Calculations with PBEsol in the unnamed code provided the elastic constant C44, density, Poisson's ratio and longitudinal speed of sound of 9 crystals of space group I-42m, which are presented in the following table.

| crystal | C44 (GPa) | density (g/cm³) | Poisson's ratio | longitudinal speed of sound (km/s) |
|---|---|---|---|---|
| Mg2ZnHgS4 | 28.8 | 4.13 | 0.353 | 4.672 |
| AlCd2AgSe4 | 23.3 | 5.38 | 0.364 | 3.825 |
| Cu3AsS4 | 46.6 | 4.60 | 0.325 | 5.308 |
| In4GeSb2Se | 26.0 | 5.55 | 0.304 | 3.563 |
| Mg2AlCuTe4 | 19.9 | 4.50 | 0.340 | 3.849 |
| AlCd2AuSe4 | 19.1 | 6.13 | 0.378 | 3.637 |
| AlAgHg2S4 | 24.4 | 6.01 | 0.376 | 3.876 |
| Al4GeSb2Te | 36.6 | 4.11 | 0.273 | 4.728 |
| Cu2AgPSe4 | 25.1 | 5.70 | 0.365 | 4.151 |

Of all entries, AlCd2AuSe4 has the highest density and Al4GeSb2Te the lowest density, at 6.13 g/cm³ and 4.11 g/cm³ respectively. A positive relation between Poisson's ratio and density is apparent. Crystals whose Poisson's ratio is higher generally have a higher density, though not in every case. An exception is Mg2ZnHgS4. Its Poisson's ratio (0.353) is higher than that of In4GeSb2Se (0.304), yet its density, 4.13 g/cm³, is lower than the 5.55 g/cm³ of In4GeSb2Se. Taking separately the 4 crystals that contain selenium, one finds a mean density of 5.69 g/cm³ for them and of 4.67 g/cm³ for the rest.